In this section we compare 8 point defects in crystals that contain chlorine. With HSE06 in VASP 6.6.1, we calculate their maximum atomic spin moment and maximum gap near the Fermi level, which the table lists. Before these calculations, we relax the crystal structures with PBEsol.

```
crystal,crystal structure,defect,max. spin moment of an atom (μB),max. gap near the Fermi level (eV)
Li4H8Br3ClO4,Pm,25% Ni,0.9,1.589
ScTeCl,–,"14.3% Si, sheet",0.2,1.581
Ca2AsCl,P3m1,"Ag-doped, +1.5% biaxial strain in the (0001) plane, cell of 36 atoms",0.1,1.945
RbKTiCl6,F-43m,"Rb interstitial, cell of 37 atoms",0.5,2.475
TiCdCl6,–,"Nb-doped, sheet, cell of 32 atoms",0.7,2.311
Na6MnCl8,Fm-3m,"Cl vacancy (5-fold site), cell of 29 atoms",4.6,2.987
Sr3AsCl3,Pm-3m,"Cl vacancy, cell of 27 atoms",0.0,1.000
MnNiCl4,–,"16.7% In, sheet",4.6,3.049
```

As a rule, the table shows a larger maximum atomic spin moment for crystals whose maximum gap near the Fermi level is larger. The trend breaks for the Rb interstitial in RbKTiCl6 and Li4H8Br3ClO4 with 25% Ni. Although the maximum gap near the Fermi level of the Rb interstitial in RbKTiCl6 is larger (2.475 eV, compared with 1.589 eV for Li4H8Br3ClO4 with 25% Ni), the maximum atomic spin moment of the Rb interstitial in RbKTiCl6 is smaller (0.5 μB, compared with 0.9 μB).